Silicon interstitials: maximum shift of a host atom and defect formation energy

The table below holds the maximum shift of a host atom and defect formation energy for 16 silicon interstitials. All values are computed with PET-MAD-S 1.6 in UPET.

```
crystal,crystal structure,defect,max. shift of a host atom (Å),defect formation energy (eV)
SiPb6O8,P6_3mc,"Si interstitial, cell of 31 atoms",0.905,0.82
Sr2Cu2SiGe,Pmm2,"Si interstitial, cell of 25 atoms",2.607,0.75
LaYSi,I4/mmm,"Si interstitial, cell of 31 atoms",1.790,0.08
TaSi4C5,P3m1,"Si interstitial, cell of 41 atoms",0.251,4.12
Si4Ge5Sn,I-4m2,"Si interstitial, cell of 31 atoms",0.134,3.86
Si5GeSn2,P-42m,"Si interstitial, cell of 33 atoms",0.089,3.31
SiGe,Cm,"Si interstitial, cell of 37 atoms",0.165,4.03
LaRuSi,P4/nmm,"Si interstitial, cell of 25 atoms",0.555,1.27
PtSi,Pnma,"Si interstitial, cell of 33 atoms",0.334,5.30
ScNbSi2,Pmc2_1,"Si interstitial, cell of 33 atoms",0.348,3.86
Zr3HfSi4S4,I4mm,"Si interstitial, cell of 25 atoms",0.205,4.39
Si2GeSn,R3m,"Si interstitial, cell of 29 atoms",0.750,3.19
FePtSi4,R-3m,"Si interstitial, cell of 25 atoms",0.382,2.32
SiGeO4,C222_1,"Si interstitial, cell of 25 atoms",0.868,3.20
HfSi,Pnma,"Si interstitial, cell of 33 atoms",0.318,4.24
Si3Ge,Imm2,"Si interstitial, cell of 33 atoms",0.102,3.68
```

Most crystals with a larger maximum shift of a host atom come out with a lower defect formation energy. The Si interstitial in PtSi has a larger maximum shift of a host atom than the Si interstitial in Si5GeSn2 (0.334 Å against 0.089 Å), yet its defect formation energy is higher (5.30 eV against 3.31 eV). The tendency likewise fails for the Si interstitial in HfSi against the Si interstitial in Si3Ge. The maximum shift of a host atom is larger for the Si interstitial in HfSi (0.318 Å) than for the Si interstitial in Si3Ge (0.102 Å), while the defect formation energy is higher for the Si interstitial in HfSi (4.24 eV) than for the Si interstitial in Si3Ge (3.68 eV). The maximum shift of a host atom ranges from 0.089 Å for the Si interstitial in Si5GeSn2 up to 2.607 Å for the Si interstitial in Sr2Cu2SiGe.

Defect energies in this data set refer to neutral defects, with atoms exchanged with the pure elements.